**Summary of maximum atomic spin moment and Fermi velocity for crystals that contain cobalt**

The table lists the maximum atomic spin moment and Fermi velocity of 11 crystals that contain cobalt, calculated with LDA in GPAW. The geometries were taken from an earlier relaxation with r2SCAN.

| crystal | max. spin moment of an atom (μB) | mean Fermi velocity (×10⁵ m/s) |
|---|---|---|
| MnCo2Ge (Heusler) | 2.88 | 4.67 |
| CoRu3 (Pmm2) | 0.00 | 3.58 |
| CoNi (NiAs type) | 1.63 | 3.16 |
| CoNiPt2 (P3m1) | 1.91 | 3.09 |
| CoCu (NiAs type) | 1.51 | 3.07 |
| NbCo (WC type) | 0.61 | 2.99 |
| TaCo (WC type) | 0.58 | 2.63 |
| MgCoPI (Pmm2) | 1.59 | 2.26 |
| CrCo2Ge (Heusler) | 1.96 | 1.69 |
| Co2ReGe (Heusler) | 0.64 | 1.63 |
| CdCoO2 (P4/mmm) | 2.50 | 1.01 |

The largest maximum atomic spin moment in the table is found for MnCo2Ge (2.88 μB), the smallest for CoRu3 (0.00 μB). No clear relation between the maximum atomic spin moment and the Fermi velocity is found in this table.